# Films with (010) faces compared by band gap, surface energy, density of states near the Fermi level and mean nearest-neighbour distance

The band gap, surface energy, density of states near the Fermi level and mean nearest-neighbour distance shown here were calculated for 8 films with (010) faces with the unnamed plane-wave code at the r2SCAN level.

\begin{tabular}{lrrrrrr}
\hline
crystal & crystal structure & film & band gap (eV) & surface energy (J/m²) & DOS within 0.2 eV of the Fermi level (states/eV per atom) & mean nearest-neighbour distance (Å) \\
\hline
Hf2Ta3C5(010) & Immm & 9.0 Å & 0.0 & 1.64 & 0.21 & 2.174 \\
WMo(010) & Imma & 4.4 Å & 0.0 & 3.15 & 0.98 & 2.579 \\
CoGe(010) & C2/m & 9.3 Å & 0.0 & 1.75 & 0.71 & 2.335 \\
Hf3CoPd2Ge3(010) & Amm2 & 17.7 Å & 0.0 & 2.11 & 0.48 & 2.565 \\
InSn(010) & C2/m & 10.1 Å & 0.0 & 0.36 & 0.49 & 3.162 \\
VW3(010) & Cmmm & 8.9 Å & 0.0 & 3.42 & 0.77 & 2.644 \\
TiAl(010) & C2/m & 13.2 Å & 0.0 & 2.01 & 0.65 & 2.707 \\
AlCu(010) & C2/m & 8.0 Å & 0.0 & 1.42 & 0.33 & 2.467 \\
\hline
\end{tabular}

Density of states near the Fermi level and surface energy mostly change together, with higher densities of states near the Fermi level going along with higher surface energies. Compare CoGe(010) and Hf3CoPd2Ge3(010). With 0.71 states/eV per atom, the density of states near the Fermi level of CoGe(010) is higher than the 0.48 states/eV per atom of Hf3CoPd2Ge3(010), yet its surface energy, 1.75 J/m², is lower than 2.11 J/m².